# Calculated transverse speed of sound, shear modulus and longitudinal speed of sound for crystals of space group Amm2 that contain germanium

The table lists the transverse speed of sound, shear modulus and longitudinal speed of sound of 6 crystals of space group Amm2 that contain germanium, calculated with PBEsol in GPAW 26.7.0. Mean atomic masses are taken from the formula and were not calculated.

| crystal | transverse speed of sound (km/s) | mean atomic mass (u) | shear modulus (GPa) | longitudinal speed of sound (km/s) |
|---|---|---|---|---|
| PdPt5Ge3 | 1.6 | 144.41 | 43 | 4.10 |
| TiTaGe2 | 2.3 | 93.52 | 49 | 4.82 |
| Si5Ge3 | 3.5 | 44.79 | 40 | 6.25 |
| WMoSiGe3 | 4.0 | 87.63 | 160 | 6.39 |
| Mo2SiGe3 | 4.3 | 72.98 | 157 | 6.90 |
| Si7Ge | 4.7 | 33.65 | 60 | 7.90 |

Every crystal holds the same rank in longitudinal speed of sound as in transverse speed of sound. The highest longitudinal speed of sound belongs to Si7Ge, the lowest to PdPt5Ge3.